For 9 crystals of four elements, the table shows the transverse speed of sound and bulk modulus. These were obtained from PET-OMat-S calculations in UPET 0.3.1.

```
crystal            transverse speed of sound (km/s)  bulk modulus (GPa)
Nb2CrWN2 (P4mm)                                3.68                 285
TiNb2CrN4 (P2/m)                               3.76                 259
TiNb2CN2 (I4/mmm)                              4.57                 258
TiVMnRu (P4mm)                                 3.52                 210
CoPtIr2Si4 (Pm)                                2.81                 195
Ni2PdIrSi4 (Pm)                                3.10                 170
ZrInFeCo (F-43m)                               3.11                 142
Li4VInO6 (Cm)                                  2.68                  53
Ba2SnPbS4 (P2_1)                               1.68                  25
```

As a tendency, the bulk modulus is higher in crystals whose transverse speed of sound is higher. This does not hold for every pair. TiNb2CN2 and Nb2CrWN2 go against this tendency. The transverse speed of sound of TiNb2CN2 is higher, 4.57 km/s against 3.68 km/s. Yet its bulk modulus is lower, 258 GPa against 285 GPa.

These results say nothing about whether each crystal can be made. Some have so far only been described on paper.